Below are 10 point defects in crystals that contain tin with their maximum shift of a host atom, defect formation energy and outward shift of the neighbours, as calculated in UPET with PET-OMAD-S.

```
crystal       crystal structure                                                                   defect  max. shift of a host atom (Å)  defect formation energy (eV)  mean outward shift of neighbours (Å)
HfWSi4Sn2O16              P-4m2                         W-on-Si antisite (site 2 of 3), cell of 24 atoms                          0.742                         5.221                                 0.189
SnGeSiC                    P3m1                                             Sn vacancy, cell of 35 atoms                          0.461                         4.134                                 0.329
HfSnTe2S2                  Imma                                       S-on-Sn antisite, cell of 24 atoms                          0.343                         1.938                                −0.078
SnPb2Se3                   P2/m                               Se vacancy (site 2 of 4), cell of 23 atoms                          0.222                         2.032                                −0.130
SiGe4Sn                      Cm              Ge-on-Sn antisite (next to 2 Ge and 2 Si), cell of 36 atoms                          0.139                        −0.135                                −0.132
Ge3Sn                     P-4m2                       Sn-on-Ge antisite (next to 4 Ge), cell of 32 atoms                          0.138                        −0.147                                 0.138
SnPbSeS                     R3m                                      Sn-on-Pb antisite, cell of 28 atoms                          0.069                         0.178                                −0.053
Cu8Ag3AuSn4                  Cm  Au-on-Ag antisite (next to 2 Ag, 1 Au, 5 Cu and 4 Sn), cell of 32 atoms                          0.049                        −0.175                                 0.007
Si2Ge3Sn                   P3m1                       Si-on-Ge antisite (next to 4 Ge), cell of 24 atoms                          0.041                         0.073                                −0.038
CdHgSnS4                    I-4                                      Cd-on-Hg antisite, cell of 35 atoms                          0.016                        −0.851                                −0.014
```

- On the whole, the maximum shift of a host atom and the defect formation energy go up together: a larger maximum shift of a host atom tends to come with a higher defect formation energy.
- The Ge-on-Sn antisite in SiGe4Sn and the Sn-on-Pb antisite in SnPbSeS do not follow this. The maximum shift of a host atom of the Ge-on-Sn antisite in SiGe4Sn is larger (0.139 Å versus 0.069 Å), but its defect formation energy of −0.135 eV is lower than the 0.178 eV of the Sn-on-Pb antisite in SnPbSeS.
- The same happens with the Sn-on-Ge antisite in Ge3Sn and the Si-on-Ge antisite in Si2Ge3Sn. Of the two, the Sn-on-Ge antisite in Ge3Sn has the larger maximum shift of a host atom (0.138 Å vs. 0.041 Å), while its defect formation energy (−0.147 eV) is lower than that of the Si-on-Ge antisite in Si2Ge3Sn (0.073 eV).
- The 4 crystals that contain silicon have a mean maximum shift of a host atom of 0.346 Å, the others one of 0.140 Å.

Defects are treated as neutral throughout, and their energies are for atoms exchanged with the pure elements.